# Table of volume per atom and effective electron mass for crystals that contain carbon

Each row of the table is one of 6 crystals that contain carbon. The columns hold volume per atom and effective electron mass. These were obtained from calculations with PBE in GPAW 26.7.0.

```
crystal          volume per atom (Å³)  electron mass (mₑ)
Si2CO6 (C222)                   11.92               0.542
Si3C (P3)                       14.96               0.459
Na2PtC2 (P-3m1)                 18.67               0.149
Si6GeC5 (P31m)                  12.01               0.322
TiSiCO6 (P2)                    13.66               2.561
SnC (P3m1)                      16.35               0.072
```

Crystals with a larger volume per atom mostly have a smaller effective electron mass. Compare Si3C with Si6GeC5. The volume per atom is 14.96 Å³ for Si3C and 12.01 Å³ for Si6GeC5, so it is larger for Si3C. The effective electron mass is 0.459 mₑ for Si3C and 0.322 mₑ for Si6GeC5, which is larger for Si3C.